## Crystals of two elements compared by bulk modulus and mean nearest-neighbour distance

We calculated the bulk modulus and mean nearest-neighbour distance of 8 crystals of two elements with PBE, using GPAW, and collect the values below.

```
crystal,structure,bulk modulus (GPa),mean nearest-neighbour distance (Å)
SnO2,rutile,176,2.084
TaC,rock salt,327,2.238
Si3As4,P6_3/m,52,2.409
HgS,wurtzite,50,2.598
YCl3,ReO3 type,37,2.637
Pd3Ge,Cu3Au type,160,2.780
RbH,rock salt,12,3.022
Ca2Ge,antifluorite,35,3.125
```

In most pairs of crystals, the one with the higher bulk modulus has the smaller mean nearest-neighbour distance. An exception appears between Pd3Ge (bulk modulus 160 GPa, mean nearest-neighbour distance 2.780 Å) and HgS (bulk modulus 50 GPa, mean nearest-neighbour distance 2.598 Å). The bulk modulus is higher for Pd3Ge, but its mean nearest-neighbour distance is larger. At the top of the bulk modulus range stands TaC with 327 GPa. At the bottom stands RbH with 12 GPa.